This table covers 9 crystals that contain oxygen. For each crystal it gives volume per atom, transverse speed of sound, minimum optical phonon frequency and Poisson's ratio. The values come from PET-OMat-S calculations run in UPET.

```
crystal     structure  volume per atom (Å³)  transverse speed of sound (km/s)  min. optical phonon at Γ (cm⁻¹)  Poisson's ratio
CrFe3O6            R3                10.518                              4.22                              177           0.2975
Li8NbO6           R-3                 8.900                              3.68                              163           0.3172
ZrMnO3            R3c                12.545                              3.56                              133           0.3207
ScIn3O6            R3                12.954                              3.19                              124           0.3197
LiV2AgO4         P2/m                12.466                              2.30                               88           0.4046
BaSrMgReO6      F-43m                13.196                              3.20                               55           0.2728
Re3MoO12       P4/mmm                13.671                              4.09                              -64           0.2936
Cu2SO            R-3m                11.763                              2.61                             -156           0.3553
MoTe2O9          Cmmm                14.980                              4.70                             -335           0.2059
```

Crystals with a higher Poisson's ratio mostly have a lower transverse speed of sound. The tendency does not hold for every pair. For CrFe3O6, the Poisson's ratio is higher than for BaSrMgReO6 (0.2975 and 0.2728), but the transverse speed of sound is higher (4.22 km/s and 3.20 km/s). Of all crystals in the table, MoTe2O9 has the highest transverse speed of sound, with 4.70 km/s. LiV2AgO4 has the lowest, with 2.30 km/s. An imaginary phonon frequency is reported here with a negative sign. Such a frequency marks the structure as unstable in this form.